Each row is one of 7 crystals that contain lead, and the columns give the longitudinal speed of sound and Young's modulus. The numbers are calculated, using PBEsol as implemented in VASP.

| crystal | longitudinal speed of sound (km/s) | Young's modulus (GPa) |
|---|---|---|
| Ge3PbO8 (C2/m) | 6.71 | 254 |
| La2SnPbO6 (R-3) | 4.50 | 108 |
| SrPbF4 (R-3m) | 4.28 | 76 |
| CdPbF4 (P4/mmm) | 4.13 | 68 |
| SnPbF4 (P4/mmm) | 4.04 | 63 |
| MgCdPb2P4 (I-4) | 4.03 | 61 |
| CdPb2Te2S (P-3m1) | 3.22 | 56 |

The longitudinal speed of sound spans from 3.22 km/s for CdPb2Te2S up to 6.71 km/s for Ge3PbO8. The ranking by longitudinal speed of sound and the ranking by Young's modulus are identical here, crystal for crystal. Group the crystals into those that contain cadmium, 3 of them, and the others. The mean longitudinal speed of sound is 3.79 km/s for the first group and 4.88 km/s for the second.